The table lists formation energy, maximum zone-centre phonon frequency without LO shift and lattice parameter a for 12 crystals with the half-Heusler structure. All values were calculated with PET-OMAD-S in UPET.

```
crystal  formation energy (eV/atom)  max. phonon at Γ, no LO shift (cm⁻¹)  a (Å)
CaAuBi                        -0.74                                   182  6.841
LiCdBi                        -0.26                                   219  6.795
CaAuAs                        -0.71                                   209  6.484
ScAgSn                        -0.51                                   205  6.422
InAuGe                         0.09                                   135  6.398
ZrIrSb                        -0.94                                   197  6.295
MgPtSb                        -0.69                                   239  6.275
HfAlAu                        -0.54                                   262  6.222
TiIrSb                        -0.78                                   220  6.119
NbRhSi                        -0.68                                   303  5.842
AlCuIr                         0.03                                   277  5.630
LiCuS                         -0.76                                   387  5.472
```

- Between the lattice parameter a and the formation energy, this table shows no clear connection.
- InAuGe has the highest formation energy in the table, at 0.09 eV/atom. ZrIrSb has the lowest, at -0.94 eV/atom.
- Averaged over the 3 crystals that contain antimony, the formation energy is -0.80 eV/atom. The remaining crystals give -0.45 eV/atom.